Calculated density and formation energy of crystals of space group I4/m

Calculated density and formation energy for 11 crystals of space group I4/m are given in the table. The calculations used PBE as implemented in VASP.

| crystal | density (g/cm³) | formation energy (eV/atom) |
|---|---|---|
| CaMnS3 | 3.35 | -1.031 |
| Sc5PN4 | 3.99 | -1.636 |
| Mg4CdO5 | 4.57 | -2.323 |
| Ca2ScTaO6 | 5.27 | -3.178 |
| Sr2ZrSnO6 | 5.71 | -2.779 |
| La2SnPbSe6 | 5.99 | -0.948 |
| Sr2GaSbO6 | 6.05 | -2.214 |
| SnPbO3 | 6.90 | -1.360 |
| Mo5As4 | 8.39 | -0.284 |
| HfNbPb2O6 | 9.36 | -2.268 |
| Hf5CN4 | 13.47 | -1.648 |

- CaMnS3 shows the lowest density (3.35 g/cm³), and Hf5CN4 the highest (13.47 g/cm³).
- The formation energy does not follow the density in any recognisable pattern here.
- For La2SnPbSe6 the density is 5.99 g/cm³, and for Sr2GaSbO6 it is 6.05 g/cm³, so the two are close. Their formation energies, however, are -0.948 eV/atom and -2.214 eV/atom.

With PBE, the calculated volumes are usually a little too large, which makes the densities a little too low. Some of the crystals considered exist only on paper, and calculations of this type do not indicate which of them can be made.